Exercise: density, formation energy and volume per atom for a set of crystals of space group Pm

We calculated the density, formation energy and volume per atom for 9 crystals of space group Pm with PBEsol in the unnamed code. The results are given in the table. Only the mean atomic mass was independent of the calculations, being fixed by the formula of each crystal.

```
crystal,density (g/cm³),formation energy (eV/atom),volume per atom (Å³),mean atomic mass (u)
Ga2SbP,5.062,-0.214,23.96,73
AlGa2As3,4.763,-0.355,22.73,65
Ca3AgAu2Sb2P,7.523,-0.788,21.99,100
La3YO6,6.525,-3.486,15.31,60
Ni2Pd2Si3Ge,7.451,-0.517,13.57,61
Ni2PdRuSi2Ge2,8.076,-0.484,13.53,66
Ni3MoSi2Ge2,7.412,-0.326,13.26,59
Sn2CN4,5.762,0.642,12.58,44
GdY3Sc4O12,5.454,-3.626,12.11,40
```

When the crystals were compared by volume per atom and by mean atomic mass, a larger volume per atom was mostly matched by a higher mean atomic mass. One exception was La3YO6. Its volume per atom of 15.31 Å³ was larger than the 13.53 Å³ of Ni2PdRuSi2Ge2, but its mean atomic mass of 60 u was lower than the 66 u of Ni2PdRuSi2Ge2.